For 13 crystals of space group Pmm2, the mean nearest-neighbour distance, minimum direct gap and density were calculated with r2SCAN, using GPAW 26.7.0. The results are given in the following table. Unlike the other columns, the mean atomic mass was not calculated but derived from the formula.

```
crystal       mean nearest-neighbour distance (Å)  minimum direct gap (eV)  density (g/cm³)  mean atomic mass (u)
Cd2Hg2Te2SeS                                2.670                    0.189             6.59                124.03
ZnHgTeSe                                    2.582                    0.268             6.82                118.14
GaIn5As6                                    2.579                    0.153             5.53                 91.11
CaPbPBr                                     2.735                    1.236             3.83                 89.54
BeCdTeSe                                    2.445                    1.484             5.37                 82.00
Mg2Cd2Te2SeS                                2.612                    1.636             4.46                 79.96
ZrHfTeO3                                    2.177                    1.296             6.73                 74.22
Ta2O5                                       1.933                    3.156             8.45                 63.13
Al3BSb2As2                                  2.442                    0.345             4.30                 60.64
Al3InAs2P2                                  2.430                    1.726             3.69                 50.94
Al4As3P                                     2.420                    1.779             3.38                 45.46
TaVO5                                       1.790                    1.548             5.70                 44.56
Si11Sn                                      2.374                    0.511             2.79                 35.64
```

Of all entries, CaPbPBr has the largest mean nearest-neighbour distance (2.735 Å) and TaVO5 the smallest (1.790 Å). In general, the mean nearest-neighbour distance is larger where the mean atomic mass is higher. Against the tendency, ZrHfTeO3 shows a higher mean atomic mass than Al3InAs2P2 (74.22 u against 50.94 u) together with a smaller mean nearest-neighbour distance (2.177 Å against 2.430 Å).